For 8 crystals of space group P6_3mc that contain carbon, this entry gives density and lattice parameter a as obtained from SCAN calculations in VASP. Only the formula is needed for the mean atomic mass, which is therefore not a result of the calculations.

| crystal | density (g/cm³) | a (Å) | mean atomic mass (u) |
|---|---|---|---|
| TaSiC2 | 7.95 | 3.19 | 58.3 |
| SiC | 3.23 | 3.07 | 20.0 |
| HfSi2C3 | 6.24 | 3.21 | 45.1 |
| HfSiC2 | 7.40 | 3.28 | 57.6 |
| Si2GeC3 | 4.19 | 3.13 | 27.5 |
| ZrSiC2 | 4.48 | 3.30 | 35.8 |
| TiSiC2 | 3.56 | 3.18 | 25.0 |
| HfC | 10.31 | 3.62 | 95.3 |

HfC shows the largest lattice parameter a in the table (3.62 Å), while SiC shows the smallest (3.07 Å). A higher density goes, on the whole, with a larger lattice parameter a. Compared with ZrSiC2, TaSiC2 has a higher density, 7.95 g/cm³ against 4.48 g/cm³. Even so, its lattice parameter a of 3.19 Å is smaller than that of ZrSiC2, 3.30 Å. The 3 crystals that contain hafnium have a mean lattice parameter a of 3.37 Å. The others average 3.17 Å.